We report calculated volume per atom and bulk modulus for 11 elemental crystals. Calculations used PBE+D3(BJ) in VASP.

| crystal | structure | volume per atom (Å³) | bulk modulus (GPa) |
|---|---|---|---|
| C | diamond | 5.6 | 443.4 |
| Cu | fcc | 11.4 | 165.3 |
| As | bcc | 18.2 | 91.0 |
| Cd | fcc | 21.4 | 55.4 |
| Sn | I4/mmm | 26.5 | 53.0 |
| Se | Pmma | 22.1 | 50.8 |
| In | I4/mmm | 26.1 | 41.7 |
| S | Pmma | 18.4 | 38.5 |
| Ba | fcc | 60.6 | 8.4 |
| K | fcc | 69.0 | 4.1 |
| Cs | fcc | 110.7 | 2.1 |

In most cases the bulk modulus is lower where the volume per atom is larger. Sn deviates from this trend: its volume per atom (26.5 Å³) exceeds that of S (18.4 Å³), yet its bulk modulus (53.0 GPa) is higher than that of S (38.5 GPa). Among the listed crystals, volume per atom is largest for Cs (110.7 Å³) and smallest for C (5.6 Å³).